The values in this table were calculated, not taken from elsewhere: mean nearest-neighbour distance, density and band gap for 13 crystals that contain zinc, from MS2 runs in GPAW 26.7.0.

```
crystal          structure  mean nearest-neighbour distance (Å)  density (g/cm³)  band gap (eV)
ZnPt3           Cu3Au type                                 2.73           18.724           0.00
ZnAg             CsCl type                                 2.70            9.511           0.00
ZnTe           zinc blende                                 2.63            5.749           1.61
ZnCu2Ge            Heusler                                 2.57            8.378           0.00
ZnCd2Se3             I-4m2                                 2.55            5.527           1.06
MnZn             CsCl type                                 2.55            7.812           0.00
ZnCu                  R-3m                                 2.51            8.743           0.00
Zn2TeSe                R3m                                 2.49            5.555           0.89
Zn2Cu3Pd             P-3m1                                 2.47            9.433           0.00
ZnSe           zinc blende                                 2.45            5.305           1.68
ZnS            zinc blende                                 2.34            4.122           2.48
KZnF3     cubic perovskite                                 2.20            3.992           3.91
ZnO            zinc blende                                 1.98            5.685           0.62
```

Crystals with a larger band gap mostly had a lower density. ZnTe and Zn2TeSe did not fit this. The band gap of ZnTe was larger (1.61 eV against 0.89 eV), but its density was higher, 5.749 g/cm³ against 5.555 g/cm³. Taking only the 3 crystals that contain copper, I got a mean band gap of 0.00 eV. The others gave a mean of 1.23 eV. Down one group, the band gap did not move consistently in one direction, as the series ZnO 0.62 eV, ZnS 2.48 eV, ZnSe 1.68 eV, ZnTe 1.61 eV showed.